**Computed ionisation energy and minimum direct gap in films that contain oxygen**

The following 8 films that contain oxygen are listed with their ionisation energy and minimum direct gap, as calculated with PBEsol+D3(BJ) in the program GPAW. The geometries come from an earlier relaxation with PBEsol.

```
crystal        crystal structure    film  ionisation energy (eV)  minimum direct gap (eV)
Bi2TeO2(101)              I4/mmm  11.4 Å                    3.87                    0.721
GaInO3(10-10)           P6_3/mmc  11.5 Å                    6.08                    1.093
GeTe2O6(010)              P2_1/c   6.9 Å                    6.53                    2.697
In2O3(0001)                 R-3c   9.7 Å                    6.58                    1.425
AlGaO3(11-20)                R3c   7.3 Å                    7.09                    2.281
SnSiO4(100)              P-42_1m   4.5 Å                    7.97                    2.631
SiO2(0001)                P3_221   5.5 Å                    8.02                    3.781
GeO2(100)               P4_12_12  10.0 Å                    8.28                    3.228
```

Among these crystals, the minimum direct gap is largest for SiO2(0001) and smallest for Bi2TeO2(101), at 3.781 eV and 0.721 eV respectively. There is a tendency for a higher ionisation energy to go with a larger minimum direct gap. One counterexample is AlGaO3(11-20), whose ionisation energy of 7.09 eV is higher than that of GeTe2O6(010) (6.53 eV), although its minimum direct gap, 2.281 eV, is smaller than the 2.697 eV of GeTe2O6(010). GeTe2O6(010) and In2O3(0001) have nearly the same ionisation energy (6.53 eV and 6.58 eV) but clearly different values of the minimum direct gap: 2.697 eV and 1.425 eV.